Calculated values of change in volume per atom, distance to the site's neighbours and substitution energy for selenium-doped crystals

The table lists the change in volume per atom, distance to the site's neighbours and substitution energy of 11 selenium-doped crystals, which we calculate with PBE in Quantum ESPRESSO.

| crystal | crystal structure | defect | change in volume (%) | mean distance to neighbours (Å) | substitution energy (eV) |
|---|---|---|---|---|---|
| Na3BP2 | P2_1/c | Se-doped, cell of 24 atoms | 1.83 | 1.95 | 0.455 |
| Si5GeN8 | Pm | Se-doped, cell of 28 atoms | 6.44 | 2.22 | 6.352 |
| WC | WC type | Se-doped, −3% biaxial strain in the (0001) plane, cell of 36 atoms | 1.73 | 2.33 | 4.826 |
| PdS | P4_2/m | Se-doped, cell of 32 atoms | 0.92 | 2.45 | 0.164 |
| ZnS | wurtzite | Se-doped, cell of 36 atoms | 0.88 | 2.45 | 0.278 |
| GaInN2 | R3m | Se-doped, cell of 28 atoms | 5.82 | 2.50 | 1.544 |
| Al2PN | R-3m | Se-doped, cell of 28 atoms | 2.12 | 2.55 | 0.359 |
| YIn3N4 | Pm-3m | Se-doped, cell of 32 atoms | 5.72 | 2.64 | 1.001 |
| CdTe | zinc blende | Se-doped, cell of 32 atoms | -1.26 | 2.72 | -0.260 |
| Zr2Ge2PCl | P4mm | Se-doped, cell of 24 atoms | 1.23 | 2.85 | -0.571 |
| ZrGeTe | P4/nmm | Se-doped, cell of 24 atoms | -0.95 | 3.23 | -0.646 |

The change in volume per atom ranges from -1.26 % for Se-doped CdTe to 6.44 % for Se-doped Si5GeN8. Crystals with a higher substitution energy mostly have a larger change in volume per atom as well. Se-doped WC and Se-doped Al2PN go against this tendency. The substitution energy of Se-doped WC is higher (4.826 eV against 0.359 eV), yet its change in volume per atom is smaller (1.73 % against 2.12 %). The defects carry no charge, and the energies assume exchange of atoms with the pure elements.